### Data for crystals that contain carbon: calculated minimum optical phonon frequency and mean nearest-neighbour distance

The table below lists the minimum optical phonon frequency and mean nearest-neighbour distance of 10 crystals that contain carbon. All values were calculated with WC in SIESTA.

| crystal | structure | min. optical phonon at Γ (cm⁻¹) | mean nearest-neighbour distance (Å) |
|---|---|---|---|
| Na6TeC | Pmmm | −64.3 | 2.650 |
| Cs2PtC2 | P-3m1 | 29.7 | 2.209 |
| TiNbCN | P4/mmm | 235.9 | 2.173 |
| Rb2PtC2 | P-3m1 | 41.5 | 2.158 |
| CaAl2C2 | P2/m | 158.5 | 2.091 |
| SrC2 | P-1 | 197.5 | 1.777 |
| LaC2 | I4/mmm | 296.8 | 1.759 |
| CaC2 | P-1 | 226.6 | 1.710 |
| Li2CN2 | I4/mmm | 286.4 | 1.581 |
| CaCN2 | R-3m | 254.7 | 1.552 |

As a rule, crystals with a larger mean nearest-neighbour distance have a lower minimum optical phonon frequency, though the tendency is not strict. One exception is TiNbCN. Its mean nearest-neighbour distance is larger than that of CaAl2C2 (2.173 Å against 2.091 Å), yet its minimum optical phonon frequency is higher (235.9 cm⁻¹ against 158.5 cm⁻¹). Comparing LaC2 with CaCN2 gives one more exception: LaC2 has a larger mean nearest-neighbour distance, 1.759 Å against 1.552 Å, yet a higher minimum optical phonon frequency, 296.8 cm⁻¹ against 254.7 cm⁻¹. Among these crystals the minimum optical phonon frequency is highest for LaC2 and lowest for Na6TeC, with values of 296.8 cm⁻¹ and −64.3 cm⁻¹. Although the mean nearest-neighbour distance of Cs2PtC2 (2.209 Å) is close to that of TiNbCN (2.173 Å), their minimum optical phonon frequencies are well apart, at 29.7 cm⁻¹ and 235.9 cm⁻¹.

When checking the phonon frequencies below, look first for negative entries. Each of them marks an imaginary frequency, which means the structure is not stable in the form listed.